Mean nearest-neighbour distance, minimum optical phonon frequency and maximum zone-centre phonon frequency without LO shift for crystals of space group P4/mmm

For 14 crystals of space group P4/mmm, the mean nearest-neighbour distance, minimum optical phonon frequency and maximum zone-centre phonon frequency without LO shift were calculated in VASP 6.6.1 at the PBEsol level and are listed in the table.

```json
[
  {"crystal": "AlGaCo2", "mean nearest-neighbour distance (Å)": 2.4505, "min. optical phonon at Γ (cm⁻¹)": 195.2, "max. phonon at Γ, no LO shift (cm⁻¹)": 367.5},
  {"crystal": "Mg5ZnO6", "mean nearest-neighbour distance (Å)": 2.1018, "min. optical phonon at Γ (cm⁻¹)": 120.8, "max. phonon at Γ, no LO shift (cm⁻¹)": 648.3},
  {"crystal": "Ta2CN", "mean nearest-neighbour distance (Å)": 2.2049, "min. optical phonon at Γ (cm⁻¹)": 114.0, "max. phonon at Γ, no LO shift (cm⁻¹)": 582.0},
  {"crystal": "Al2CuPt", "mean nearest-neighbour distance (Å)": 2.6191, "min. optical phonon at Γ (cm⁻¹)": 97.6, "max. phonon at Γ, no LO shift (cm⁻¹)": 320.8},
  {"crystal": "SrMg2In", "mean nearest-neighbour distance (Å)": 3.1922, "min. optical phonon at Γ (cm⁻¹)": 78.4, "max. phonon at Γ, no LO shift (cm⁻¹)": 215.8},
  {"crystal": "InAg", "mean nearest-neighbour distance (Å)": 3.0159, "min. optical phonon at Γ (cm⁻¹)": 77.1, "max. phonon at Γ, no LO shift (cm⁻¹)": 127.0},
  {"crystal": "Mg3Ag2P2S", "mean nearest-neighbour distance (Å)": 2.6285, "min. optical phonon at Γ (cm⁻¹)": 43.6, "max. phonon at Γ, no LO shift (cm⁻¹)": 365.4},
  {"crystal": "Y2PCl3", "mean nearest-neighbour distance (Å)": 2.6554, "min. optical phonon at Γ (cm⁻¹)": 34.5, "max. phonon at Γ, no LO shift (cm⁻¹)": 259.6},
  {"crystal": "YInP2", "mean nearest-neighbour distance (Å)": 2.7636, "min. optical phonon at Γ (cm⁻¹)": 31.3, "max. phonon at Γ, no LO shift (cm⁻¹)": 283.1},
  {"crystal": "Rb4HCl3", "mean nearest-neighbour distance (Å)": 3.1593, "min. optical phonon at Γ (cm⁻¹)": 27.6, "max. phonon at Γ, no LO shift (cm⁻¹)": 531.0},
  {"crystal": "BaNaZr2O6", "mean nearest-neighbour distance (Å)": 2.2498, "min. optical phonon at Γ (cm⁻¹)": -50.3, "max. phonon at Γ, no LO shift (cm⁻¹)": 748.0},
  {"crystal": "SrSn2PbO6", "mean nearest-neighbour distance (Å)": 2.2004, "min. optical phonon at Γ (cm⁻¹)": -90.4, "max. phonon at Γ, no LO shift (cm⁻¹)": 736.5},
  {"crystal": "InHgO", "mean nearest-neighbour distance (Å)": 2.4195, "min. optical phonon at Γ (cm⁻¹)": -118.0, "max. phonon at Γ, no LO shift (cm⁻¹)": 228.3},
  {"crystal": "HfSnO4", "mean nearest-neighbour distance (Å)": 2.1870, "min. optical phonon at Γ (cm⁻¹)": -360.1, "max. phonon at Γ, no LO shift (cm⁻¹)": 660.9}
]
```

At the two ends of the mean nearest-neighbour distance range are SrMg2In, with 3.1922 Å, and Mg5ZnO6, with 2.1018 Å. The maximum zone-centre phonon frequency without LO shift mostly runs against the mean nearest-neighbour distance. A crystal whose mean nearest-neighbour distance is larger usually has a lower maximum zone-centre phonon frequency without LO shift. Rb4HCl3 goes against this tendency. Its mean nearest-neighbour distance is larger than that of InHgO (3.1593 Å against 2.4195 Å), yet its maximum zone-centre phonon frequency without LO shift is higher (531.0 cm⁻¹ against 228.3 cm⁻¹). The table lists imaginary phonon frequencies as negative numbers. Where one appears, the structure is not stable in this form.